Calculations with PBEsol, carried out in VASP, gave the mean nearest-neighbour distance, degree of spin polarisation near the Fermi level and net spin moment per atom of 8 crystals that contain silver shown in the table.

\begin{tabular}{lrrr}
\hline
crystal & mean nearest-neighbour distance (Å) & degree of spin polarisation (\%) & net moment per atom (μB) \\
\hline
Ag3Ir (Pmm2) & 2.7244 & 2.4 & 0.054 \\
CoCu4Ag (Pm) & 2.5073 & 50.4 & 0.223 \\
Co3Ag2 (R-3m) & 2.5038 & 66.3 & 1.002 \\
Co4Ag (C2) & 2.3944 & 68.5 & 1.292 \\
CoNi2Ag3 (Cm) & 2.4978 & 74.1 & 0.428 \\
Co2AgPd (P2/m) & 2.6456 & 74.5 & 0.935 \\
K2AgRuF6 (Fm-3m) & 2.2381 & 100.0 & 0.100 \\
VBeAg2Se4 (I-4) & 2.3281 & 100.0 & 0.125 \\
\hline
\end{tabular}

With 2.7244 Å, Ag3Ir showed the largest mean nearest-neighbour distance of all entries. At the other end, the mean nearest-neighbour distance of K2AgRuF6 was 2.2381 Å. On the whole, the mean nearest-neighbour distance and the degree of spin polarisation near the Fermi level moved in opposite directions: crystals whose mean nearest-neighbour distance was larger mostly had a lower degree of spin polarisation near the Fermi level. The trend was broken by Co2AgPd and Co3Ag2: although the mean nearest-neighbour distance was larger for Co2AgPd (2.6456 Å) than for Co3Ag2 (2.5038 Å), the degree of spin polarisation near the Fermi level of Co2AgPd was higher, at 74.5 % against 66.3 %.